**Poisson's ratio, lattice parameter a and density for crystals of space group R3**

Below are 14 crystals of space group R3 with their Poisson's ratio, lattice parameter a and density. All values are calculated: rVV10, run in the unnamed plane-wave code.

| crystal | Poisson's ratio | a (Å) | density (g/cm³) |
|---|---|---|---|
| Cr2SiGeTe6 | 0.2690 | 6.94 | 5.61 |
| Zn2SiGeSe6 | 0.3400 | 6.50 | 5.07 |
| Cr2SiGeSe6 | 0.2773 | 6.38 | 4.92 |
| Mg2AsPSe6 | 0.2578 | 6.54 | 4.17 |
| Pt3TeSe5 | 0.2658 | 6.72 | 9.04 |
| Cd2AsPSe6 | 0.2907 | 6.69 | 5.13 |
| NiIClO8 | 0.2154 | 4.98 | 3.71 |
| Cr2SiGeS6 | 0.2725 | 6.05 | 3.37 |
| TiCoCl6 | 0.2700 | 6.09 | 2.91 |
| Co3IrSi4 | 0.3138 | 6.43 | 8.48 |
| Sn3Te5Se | 0.4057 | 7.61 | 6.24 |
| Zr3Te5Se | 0.2292 | 6.89 | 5.97 |
| GaAsP2Se6 | 0.3689 | 6.74 | 4.32 |
| TiGaCl6 | 0.2821 | 6.21 | 2.87 |

Pt3TeSe5 has the highest density in the table, 9.04 g/cm³. TiGaCl6 has the lowest, 2.87 g/cm³. Where the lattice parameter a is larger, the density is mostly higher as well. Compare GaAsP2Se6 and Co3IrSi4. The lattice parameter a of GaAsP2Se6 is larger (6.74 Å against 6.43 Å), but its density, 4.32 g/cm³, is lower than that of Co3IrSi4, 8.48 g/cm³. Cr2SiGeTe6 and Pt3TeSe5 break the tendency too. Cr2SiGeTe6 has the larger lattice parameter a (6.94 Å against 6.72 Å), yet its density is lower (5.61 g/cm³ against 9.04 g/cm³). The 3 crystals that contain chlorine have a mean density of 3.16 g/cm³. The others average 5.67 g/cm³.